For 9 nitrogen-doped crystals, the maximum atomic spin moment, change in volume per atom, gap between filled and empty levels and distance to the site's neighbours were calculated with PBE, using VASP. The results are given in the following table.

```
crystal,crystal structure,defect,max. spin moment of an atom (μB),change in volume (%),gap between filled and empty levels (eV),mean distance to neighbours (Å)
CaCd5O6,C2/m,"N-doped, cell of 24 atoms",0.38,0.365,0.00,2.3915
SnS2,Fd-3m,"N-doped, cell of 24 atoms",0.54,-1.792,0.54,2.2175
Mg5ZnO6,P2/m,"N-doped, cell of 24 atoms",0.46,1.163,0.00,2.1511
TaNbO5,Pmn2_1,"N-doped, cell of 28 atoms",0.45,0.424,0.00,2.0964
GeSnO4,Cmmm,"N-doped, cell of 24 atoms",0.55,0.919,0.69,2.0331
KTaO3,P4/mmm,"N-doped, −1% biaxial strain in the (001) plane, cell of 30 atoms",0.45,0.192,0.28,2.0090
TiO2,I4_1/amd,"N-doped, cell of 30 atoms",0.47,0.416,0.72,2.0064
MgZn2O3,Cm,"N-doped, cell of 36 atoms",0.41,0.197,0.08,2.0037
SiO2,C2/c,"N-doped, cell of 24 atoms",0.57,2.288,0.51,1.6981
```

The largest maximum atomic spin moment in the table was found for N-doped SiO2 (0.57 μB), the smallest for N-doped CaCd5O6 (0.38 μB). In most cases, a larger gap between filled and empty levels was accompanied by a larger maximum atomic spin moment. An exception to this tendency was N-doped TiO2: its gap between filled and empty levels was larger than that of N-doped SiO2 (0.72 eV against 0.51 eV), yet its maximum atomic spin moment was smaller (0.47 μB against 0.57 μB).